We consider 18 crystals of space group P3m1. Their density and volume per atom, given in the table, are results of r2SCAN+rVV10 calculations carried out in the unnamed plane-wave code. The column of mean atomic masses is derived from the formulas and not from the calculations.

| crystal | mean atomic mass (u) | density (g/cm³) | volume per atom (Å³) |
|---|---|---|---|
| Bi5SbTe7Se2 | 147.85 | 7.39 | 33.218 |
| Al2PN | 24.74 | 2.75 | 14.914 |
| VW3Te4Se4 | 119.06 | 8.56 | 23.098 |
| HfCuN2 | 67.51 | 9.65 | 11.613 |
| HfMoTe2Se2 | 114.60 | 7.52 | 25.290 |
| ZnPbSe2 | 107.63 | 6.12 | 29.215 |
| GePbCO | 76.96 | 7.85 | 16.282 |
| SiGe3C2 | 45.00 | 4.88 | 15.326 |
| Zn5CdSe6 | 76.09 | 5.41 | 23.367 |
| Zn5CdS6 | 52.64 | 4.32 | 20.231 |
| GePb6C5 | 114.66 | 9.34 | 20.383 |
| ScInGe2Te5 | 104.78 | 6.03 | 28.848 |
| HfTiTe2Se2 | 106.58 | 6.66 | 26.555 |
| InGe2BiS5 | 69.93 | 5.14 | 22.571 |
| Zn5CdO6 | 44.61 | 6.00 | 12.343 |
| AlB5P2N4 | 16.58 | 2.27 | 12.117 |
| Ge3Sn | 84.15 | 5.48 | 25.507 |
| HfWTe2Se2 | 129.25 | 8.46 | 25.359 |

A general tendency may be observed here: the higher the mean atomic mass, the higher, as a rule, the density. Consider, as a counterexample, ZnPbSe2 and HfCuN2. The mean atomic mass is 107.63 u for ZnPbSe2 and 67.51 u for HfCuN2, whereas the density is 6.12 g/cm³ and 9.65 g/cm³, so the density of ZnPbSe2 is lower despite its higher mean atomic mass. The lower density of ZnPbSe2 compared with HfCuN2, despite its heavier atoms, is explained entirely by the space the atoms occupy. For ZnPbSe2 the volume per atom is 29.215 Å³, and for HfCuN2 it is 11.613 Å³.